We calculated the Young's modulus and elastic constant C11 of 10 crystals with the half-Heusler structure that contain gold with PBEsol in Quantum ESPRESSO, and the table summarizes the results.

| crystal | Young's modulus (GPa) | C11 (GPa) |
|---|---|---|
| YAuPb | 98.6 | 124.98 |
| ScAuGe | 118.5 | 147.14 |
| ScAuSn | 128.9 | 151.26 |
| TiGaAu | 132.4 | 173.84 |
| ZrGaAu | 138.6 | 180.48 |
| HfGaAu | 147.4 | 186.63 |
| ZrAlAu | 150.5 | 191.40 |
| HfInAu | 151.1 | 186.10 |
| TiAlAu | 152.1 | 185.36 |
| HfAlAu | 164.8 | 203.03 |

The Young's modulus and the elastic constant C11 tend to go together in this table: a higher Young's modulus usually comes with a higher elastic constant C11. TiAlAu and HfGaAu go against this trend. TiAlAu has the higher Young's modulus of the two (152.1 GPa against 147.4 GPa), yet its elastic constant C11 (185.36 GPa) is lower than that of HfGaAu (186.63 GPa).

The series TiGaAu 132.4 GPa, ZrGaAu 138.6 GPa, HfGaAu 147.4 GPa replaces one element by the next one down its group each time. The Young's modulus goes up at each step. Averaged over the 3 crystals that contain aluminium, the Young's modulus is 155.8 GPa. For the remaining crystals the mean is 130.8 GPa.